**Computed effective electron mass and effective hole mass of crystals that contain germanium**

Using GLLB-SC in GPAW, we calculated the effective electron mass and effective hole mass of 10 crystals that contain germanium, which the table below summarizes. All structures used here were relaxed beforehand with PBE. Unlike the other columns, the mean atomic mass is derived from the formula rather than calculated.

\begin{tabular}{lrrrr}
\hline
crystal & structure & electron mass (mₑ) & hole mass (mₑ) & mean atomic mass (u) \\
\hline
Li2GeTeO6 & R3 & 0.55 & 2.305 & 31.0 \\
Mg2SiGeN4 & Pc & 0.33 & 1.895 & 25.7 \\
SiGe3O8 & Immm & 0.31 & 1.558 & 31.2 \\
Si3GeO8 & P2/m & 0.50 & 1.472 & 23.7 \\
Si3Ge3N8 & Imm2 & 0.39 & 0.674 & 29.6 \\
Si2GeC3 & P6\_3mc & 0.47 & 0.545 & 27.5 \\
SiGeSn2C4 & P3m1 & 0.33 & 0.376 & 48.3 \\
GeSnC2 & P6\_3mc & 0.14 & 0.291 & 53.8 \\
Ge2Bi2Te5 & Cm & 0.12 & 0.277 & 133.5 \\
Si3Ge & P2/m & 0.27 & 0.224 & 39.2 \\
\hline
\end{tabular}

Values of the effective electron mass lie between 0.12 mₑ, for Ge2Bi2Te5, and 0.55 mₑ, for Li2GeTeO6. A higher mean atomic mass is, in most cases, accompanied by a smaller effective electron mass.

Li2GeTeO6 departs from this trend. Its mean atomic mass is higher than that of Mg2SiGeN4 (31.0 u against 25.7 u), yet its effective electron mass is larger (0.55 mₑ against 0.33 mₑ). The mean effective electron mass is 0.45 mₑ among the 3 crystals that contain oxygen and 0.29 mₑ among the rest.